We calculate the formation energy and volume per atom of 18 crystals that contain zirconium with PBEsol, using CP2K, and collect the results in the table below. The formula gives the mean atomic mass, so no calculation enters it.

\begin{tabular}{lrrrr}
\hline
crystal & structure & formation energy (eV/atom) & mean atomic mass (u) & volume per atom (Å³) \\
\hline
ZrHfO4 & I4\_1/a & -3.606 & 56 & 11.0 \\
Zr2HfTiO8 & C2/m & -3.398 & 45 & 12.1 \\
SrZrO3 & I4/mcm & -3.384 & 45 & 14.0 \\
SrZrO3 & P4mm & -3.348 & 45 & 14.4 \\
Ba2ZrTiO6 & P4mm & -3.298 & 51 & 14.0 \\
Sr2ZrTiO6 & Amm2 & -3.296 & 41 & 13.3 \\
Ca2ZrTaO6 & P4/mmm & -3.081 & 45 & 13.2 \\
ZrTi7N8 & P2/m & -1.979 & 34 & 9.7 \\
ZrSn2Pb3O9 & Cm & -1.704 & 73 & 14.4 \\
BaZrSe3 & P6\_3/mmc & -1.621 & 93 & 28.0 \\
Zr3Hf3O2 & P321 & -1.480 & 105 & 17.2 \\
Ba2ZrTiSe6 & Fm-3m & -1.479 & 89 & 26.8 \\
ZrWN2 & R-3m & -1.075 & 76 & 10.8 \\
Zr3TiSe8 & I-42m & -1.032 & 79 & 23.3 \\
Zr2TiTaSi4 & Pm & -0.846 & 65 & 16.1 \\
ZrAg & P4/mmm & -0.070 & 100 & 19.1 \\
ZrSi5Ge6 & P3m1 & 0.139 & 56 & 23.0 \\
ZrSiGe4Sn2 & Pm & 0.217 & 81 & 27.4 \\
\hline
\end{tabular}

In most cases, a larger volume per atom goes together with a higher mean atomic mass. One departure is seen for SrZrO3 (P4mm), whose volume per atom of 14.4 Å³ is larger than the 10.8 Å³ of ZrWN2, while its mean atomic mass of 45 u is lower than the 76 u of ZrWN2. BaZrSe3 shows the largest volume per atom in the table, at 28.0 Å³, while ZrTi7N8 has the smallest, at 9.7 Å³. Averaging the volume per atom gives 26.0 Å³ over the 3 crystals that contain selenium and 15.3 Å³ over the others.

Keep in mind that the calculations do not tell us which of these crystals can be made. Some of them exist only on paper.